For 10 crystals of three elements, effective electron mass and minimum direct gap as calculated with r2SCAN+D4 using VASP. Geometries come from a relaxation with PBE+D3(BJ). The mean atomic mass is not a calculated result. It follows from the formula.

\begin{tabular}{lrrr}
\hline
crystal & electron mass (mₑ) & mean atomic mass (u) & minimum direct gap (eV) \\
\hline
Bi4Se5S (C2/m) & 0.135 & 126 & 0.4 \\
Ga5InTe6 (Cm) & 0.217 & 102 & 1.0 \\
InSbSe3 (R3m) & 0.184 & 95 & 0.6 \\
In4Se3S (Pmn2\_1) & 0.123 & 91 & 0.9 \\
In2SeS (P-3m1) & 0.133 & 85 & 0.9 \\
AlInSe3 (Cm) & 0.355 & 76 & 1.7 \\
BSbN2 (R3) & 1.749 & 40 & 2.9 \\
LiIO4 (I4\_1/a) & 0.513 & 33 & 2.2 \\
Al2PN (P-6m2) & 0.161 & 25 & 1.1 \\
AlBN2 (R3) & 0.527 & 16 & 2.6 \\
\hline
\end{tabular}

BSbN2 tops the table in minimum direct gap with 2.9 eV, and Bi4Se5S comes last with 0.4 eV. Mostly, a crystal with a larger effective electron mass also has a larger minimum direct gap. Against the trend, Bi4Se5S has a larger effective electron mass than In4Se3S, 0.135 mₑ against 0.123 mₑ, while its minimum direct gap of 0.4 eV is smaller than the 0.9 eV of In4Se3S. 3 crystals contain nitrogen. Their mean minimum direct gap is 2.2 eV, that of the others 1.1 eV.